### Comparison of crystals of the WC type that contain ruthenium by density, lattice parameter c and mean nearest-neighbour distance

The table lists the density, lattice parameter c and mean nearest-neighbour distance of 6 crystals of the WC type that contain ruthenium, calculated with PET-OMAD-S in UPET. Unlike the other columns, the mean atomic mass comes from the formula, not from the calculations.

```
crystal,density (g/cm³),mean atomic mass (u),c (Å),mean nearest-neighbour distance (Å)
CuRu,10.82,82.31,4.30,2.6030
FeRu,11.10,78.46,4.02,2.5063
RuMo,11.45,98.51,4.38,2.7035
PdRu,12.36,103.75,4.37,2.6891
RuRe,17.13,143.64,4.35,2.6831
IrRu,17.83,146.64,4.31,2.6619
```

RuMo has the largest mean nearest-neighbour distance in the table, at 2.7035 Å, and FeRu the smallest, at 2.5063 Å. The ranking by mean nearest-neighbour distance and the ranking by lattice parameter c coincide without exception.